**Computed elastic constant C33 and Debye temperature of crystals of space group I4/mmm**

Below are 7 crystals of space group I4/mmm. Their elastic constant C33 and Debye temperature come from calculations with PET-OMAD-S, run in UPET 0.3.1.

\begin{tabular}{lrr}
\hline
crystal & C33 (GPa) & elastic Debye temperature (K) \\
\hline
Sc2AlC2 & 324.90 & 733.5 \\
ScCo2Si2 & 284.40 & 579.9 \\
CaNi2P2 & 217.48 & 519.3 \\
CaCu2Si2 & 186.99 & 472.2 \\
SrAu2Si2 & 156.48 & 268.4 \\
Sn4PbSe5 & 129.47 & 201.7 \\
ZnPb3Se2S2 & 118.91 & 194.9 \\
\hline
\end{tabular}

For these crystals, Debye temperature and elastic constant C33 rank in exactly the same way. Not one crystal is out of place. Of all the crystals here, Sc2AlC2 has the highest Debye temperature, with 733.5 K. The lowest Debye temperature is found for ZnPb3Se2S2, with 194.9 K.